**Table of Debye temperature and Poisson's ratio for crystals that contain indium**

The following table covers 16 crystals that contain indium and gives their Debye temperature and Poisson's ratio as calculated with PBEsol in VASP. The calculations do not produce the mean atomic mass. The formula determines it.

| crystal | elastic Debye temperature (K) | Poisson's ratio | mean atomic mass (u) |
|---|---|---|---|
| Sc5InN6 (C2/m) | 779.93 | 0.214 | 35.30 |
| Y2Sc4InN7 (I4mm) | 687.88 | 0.220 | 40.75 |
| Sc3In2N5 (I4/mmm) | 660.79 | 0.235 | 43.45 |
| ScInCu2O4 (P-3m1) | 389.36 | 0.366 | 43.86 |
| InCu3Rh2O6 (C2/m) | 352.90 | 0.388 | 50.61 |
| MnInCl3 (R3m) | 233.42 | 0.302 | 55.22 |
| AlIn5P6 (Pmm2) | 317.64 | 0.289 | 65.58 |
| AlGaIn2Se6 (P-6m2) | 216.93 | 0.363 | 80.02 |
| Ga3In2As5 (Cm) | 286.74 | 0.266 | 81.34 |
| In4TeS3 (Pm) | 211.30 | 0.249 | 85.38 |
| InNi (CsCl type) | 294.41 | 0.353 | 86.76 |
| AlIn2SbAs2 (Imm2) | 252.16 | 0.286 | 88.04 |
| In2Ni2Au (P3m1) | 261.75 | 0.347 | 108.80 |
| In5Sb3As2 (R3m) | 203.02 | 0.302 | 108.92 |
| In5Sb3As2 (Imm2) | 208.62 | 0.294 | 108.92 |
| InTlTe5 (I-4) | 145.62 | 0.213 | 136.74 |

The mean atomic mass gives no useful indication of the Poisson's ratio here. The 3 crystals that contain nitrogen have a mean Poisson's ratio of 0.223, the others 0.309. AlGaIn2Se6 and Ga3In2As5 agree closely in mean atomic mass at 80.02 u and 81.34 u, but their Poisson's ratios of 0.363 and 0.266 are clearly apart.